**Young's modulus and longitudinal speed of sound for crystals that contain boron**

Below are 12 crystals that contain boron with their Young's modulus and longitudinal speed of sound. Each value was computed in VASP at the PBEsol level.

| crystal | Young's modulus (GPa) | longitudinal speed of sound (km/s) |
|---|---|---|
| TiAl2B6 (R-3m) | 359.0 | 10.6 |
| AlBAsN (P3m1) | 250.5 | 8.2 |
| GaInB2N4 (I-4) | 374.3 | 8.6 |
| Hf3PbB (Pm-3m) | 183.1 | 4.1 |
| Ta3NbB4 (Pm-3m) | 424.7 | 6.5 |
| CeRh3B (Pm-3m) | 169.9 | 5.3 |
| LiAgB2Te4 (I-4) | 58.0 | 3.8 |
| CuBTe2 (I-42d) | 113.2 | 4.6 |
| HfTi2B6 (R-3m) | 586.9 | 9.3 |
| AlB2As3 (I-4m2) | 183.2 | 6.7 |
| Al2GaInB2Sb6 (C2) | 80.3 | 4.4 |
| Al3In2BN6 (P1) | 275.0 | 8.1 |

In most cases, where the Young's modulus is higher, the longitudinal speed of sound is higher. Not all pairs follow the trend. Ta3NbB4 has a higher Young's modulus than AlBAsN (424.7 GPa vs. 250.5 GPa). Its longitudinal speed of sound is lower, though: 6.5 km/s vs. 8.2 km/s. Top of the range in longitudinal speed of sound: TiAl2B6, 10.6 km/s. Bottom: LiAgB2Te4, 3.8 km/s. The 3 crystals that contain nitrogen have a mean longitudinal speed of sound of 8.3 km/s. The rest average 6.1 km/s.